# Comparison of crystals of space group I4_1/amd by Fermi velocity and mean nearest-neighbour distance

The table lists Fermi velocity and mean nearest-neighbour distance for 9 crystals of space group I4_1/amd, calculated with PBEsol in the unnamed code.

```
crystal,mean Fermi velocity (×10⁵ m/s),mean nearest-neighbour distance (Å)
NiCu,2.1,2.48
TiAg,2.5,2.85
NiPd,2.5,2.59
NbCu,2.9,2.67
TiAl,3.1,2.70
NbIn,3.2,2.92
AgPt,3.3,2.79
ThPb,3.9,3.29
Sn,12.9,3.02
```

- The Fermi velocity ranges from 2.1 ×10⁵ m/s for NiCu to 12.9 ×10⁵ m/s for Sn.
- A larger mean nearest-neighbour distance mostly goes with a higher Fermi velocity.
- Exceptions exist, among them TiAg and TiAl. The mean nearest-neighbour distance of TiAg is larger (2.85 Å versus 2.70 Å), while its Fermi velocity is lower (2.5 ×10⁵ m/s versus 3.1 ×10⁵ m/s).